The table below lists the density and density of states near the Fermi level of 10 crystals that contain vanadium, calculated with TPSS in VASP 6.6.1.

| crystal | density (g/cm³) | DOS within 0.2 eV of the Fermi level (states/eV per atom) |
|---|---|---|
| Nb2VCN2 (P-3m1) | 7.45 | 0.608 |
| TiV2 (cubic Laves) | 5.68 | 2.641 |
| VN (rock salt) | 6.21 | 0.845 |
| VSi2 (P6_422) | 4.76 | 0.568 |
| V2C (CdI2 type) | 5.86 | 0.476 |
| VO2 (P4_2/mnm) | 4.67 | 0.866 |
| VSi2 (I4/mmm) | 4.74 | 0.397 |
| TaVC2 (R-3m) | 10.49 | 0.407 |
| V2In (I4/mmm) | 7.60 | 0.716 |
| V2Al (I4/mmm) | 5.11 | 0.915 |

The density of states near the Fermi level does not follow the density in any clear way here.